Computed effective electron mass and band gap for crystals that contain sulfur

For 8 crystals that contain sulfur, we calculated the effective electron mass and band gap with r2SCAN+D3(BJ) in GPAW 26.7.0, and the results are collected in the table below. Structural relaxation had been carried out beforehand with r2SCAN. Only the mean atomic mass is derived from the formula, not from the calculations.

<table>
<tr><th>crystal</th><th>structure</th><th>mean atomic mass (u)</th><th>electron mass (mₑ)</th><th>band gap (eV)</th></tr>
<tr><td>CsRbCu2S4</td><td>Amm2</td><td>59.2</td><td>0.8</td><td>1.05</td></tr>
<tr><td>RbCuS2</td><td>Cmcm</td><td>53.3</td><td>0.7</td><td>1.09</td></tr>
<tr><td>CsRbCu2S4</td><td>C2/m</td><td>59.2</td><td>0.8</td><td>1.10</td></tr>
<tr><td>Na2S3</td><td>Cmc2_1</td><td>28.4</td><td>0.5</td><td>1.47</td></tr>
<tr><td>Ag2S</td><td>Pn-3m</td><td>82.6</td><td>0.4</td><td>1.92</td></tr>
<tr><td>KAgGeS3</td><td>P2_1</td><td>52.6</td><td>0.5</td><td>2.35</td></tr>
<tr><td>Na6ZnS4</td><td>P6_3mc</td><td>30.1</td><td>0.3</td><td>2.75</td></tr>
<tr><td>Li2S</td><td>Pn-3m</td><td>15.3</td><td>0.4</td><td>3.39</td></tr>
</table>

With few exceptions, the effective electron mass is smaller where the band gap is larger. Exceptions do occur. CsRbCu2S4 (C2/m) has a larger band gap than RbCuS2 (1.10 eV against 1.09 eV), yet its effective electron mass is larger (0.8 mₑ against 0.7 mₑ). Of the crystals in the table, 3 contain rubidium. Their mean effective electron mass is 0.8 mₑ, whereas that of the others is 0.4 mₑ.